Table of minimum direct gaps for crystals that contain indium

For 14 crystals that contain indium, the minimum direct gaps were calculated with r2SCAN+D3(BJ)-ATM using the unnamed plane-wave code. The values are given below. Prior to these calculations, the geometries were relaxed using another method, r2SCAN. No calculation is needed for the mean atomic mass, which is fixed by the formula of each crystal. Whether each of these crystals can be made is not settled by calculations like these, and some exist only on paper.

<table>
<tr><th>crystal</th><th>mean atomic mass (u)</th><th>minimum direct gap (eV)</th></tr>
<tr><td>Al2In3Sb5 (R3m)</td><td>100.72</td><td>0.6</td></tr>
<tr><td>Al2In3N5 (R3m)</td><td>46.85</td><td>0.6</td></tr>
<tr><td>Al2In3As5 (R3m)</td><td>77.30</td><td>0.7</td></tr>
<tr><td>Al3In3Sb5As (Pmm2)</td><td>92.43</td><td>0.8</td></tr>
<tr><td>AlInBAs3 (Cm)</td><td>62.90</td><td>0.8</td></tr>
<tr><td>GaInS3 (R3c)</td><td>56.14</td><td>1.0</td></tr>
<tr><td>AlInBP3 (Cm)</td><td>40.92</td><td>1.0</td></tr>
<tr><td>ScIn2Cu3O6 (C2/m)</td><td>46.77</td><td>1.4</td></tr>
<tr><td>AlGaIn2P4 (Cm)</td><td>56.28</td><td>1.7</td></tr>
<tr><td>Al2In3P5 (R3m)</td><td>55.33</td><td>1.7</td></tr>
<tr><td>AlInCu2O4 (P-3m1)</td><td>41.61</td><td>1.8</td></tr>
<tr><td>MgHfIn2O6 (P-3m1)</td><td>52.84</td><td>1.9</td></tr>
<tr><td>In2SiGeO7 (Cm)</td><td>40.21</td><td>3.2</td></tr>
<tr><td>Sc2AlInO6 (R3)</td><td>32.77</td><td>4.6</td></tr>
</table>

A larger minimum direct gap mostly goes together with a lower mean atomic mass in this table. An exception is found for AlGaIn2P4 and Al2In3N5: AlGaIn2P4 has the larger minimum direct gap of the two (1.7 eV against 0.6 eV), yet its mean atomic mass is higher (56.28 u against 46.85 u). The series Al2In3N5 0.6 eV, Al2In3P5 1.7 eV, Al2In3As5 0.7 eV, Al2In3Sb5 0.6 eV differs only in one element, taken from successive rows of the same group. No steady trend in minimum direct gap is found along it. The mean minimum direct gap is 2.6 eV for the 5 crystals that contain oxygen and 1.0 eV for all others in the table.